This covers 10 crystals of space group Amm2. For each one the table gives formation energy, maximum atomic spin moment and mean nearest-neighbour distance, calculated with PBE in VASP 6.6.1.

```
crystal       formation energy (eV/atom)  max. spin moment of an atom (μB)  mean nearest-neighbour distance (Å)
V2AsPO8                            −1.92                               1.9                                1.685
Mn3Cu3Sn2                           0.11                               2.8                                2.636
MnFeNi3PdPt2                       −0.20                               3.6                                2.590
Fe3O5                              −1.15                               3.5                                1.882
Fe3NiPdPt                          −0.10                               2.9                                2.578
FeIrP                              −0.35                               2.4                                2.258
CaMgTi4O8                          −2.88                               0.1                                2.054
Co5NiP3                            −0.51                               0.7                                2.205
Fe2Co2NiPt                         −0.04                               2.8                                2.455
Mn2AsPO8                           −1.67                               3.7                                1.675
```

Crystals with a larger mean nearest-neighbour distance mostly have a higher formation energy as well. It's a tendency, not a rule. It doesn't hold for every pair. MnFeNi3PdPt2 has a mean nearest-neighbour distance of 2.590 Å and Fe2Co2NiPt one of 2.455 Å. Still, the formation energy of MnFeNi3PdPt2 (−0.20 eV/atom) is lower than that of Fe2Co2NiPt (−0.04 eV/atom). Mn2AsPO8 has the smallest mean nearest-neighbour distance here, 1.675 Å. At the other end is Mn3Cu3Sn2, with 2.636 Å.